## Calculated volume per atom and electron mean free path at 300 K of crystals of space group Amm2

Values of volume per atom and electron mean free path at 300 K were computed with r2SCAN in the unnamed plane-wave code for 12 crystals of space group Amm2. They are listed below. The mean atomic mass is not a result of the calculations. It follows directly from the chemical formula.

```
crystal    mean atomic mass (u)  volume per atom (Å³)  electron mean free path at 300 K (nm)
Ta2WN3                       98                 10.56                                    3.9
VW2CN2                       76                  9.76                                    7.5
TaW2CN2                      98                 10.48                                    4.3
Ta2Si3Ge                     86                 14.90                                   13.6
Ta3CN2                       97                 11.62                                    8.3
V2Si3Ge                      43                 13.03                                   10.2
Ta2NbCN2                     82                 11.63                                    8.6
Ti3Nb3Si4                    53                 15.49                                    9.9
WMoSi2Ge2                    80                 14.21                                   30.2
TiTa2N3                      75                 10.45                                    3.7
TiTaAl4                      56                 15.78                                    9.7
Ti3Ta3Si4                    80                 15.31                                   11.8
```

A larger volume per atom usually goes together with a longer electron mean free path at 300 K in this table. TiTaAl4 has a larger volume per atom than WMoSi2Ge2 (15.78 Å³ against 14.21 Å³), but its electron mean free path at 300 K is shorter (9.7 nm against 30.2 nm). The same kind of exception occurs for Ta2WN3 and VW2CN2. Although Ta2WN3 has the larger volume per atom of the two (10.56 Å³ against 9.76 Å³), its electron mean free path at 300 K is shorter: 3.9 nm against 7.5 nm. With 30.2 nm, WMoSi2Ge2 has the longest electron mean free path at 300 K in the table, while TiTa2N3 has the shortest, 3.7 nm.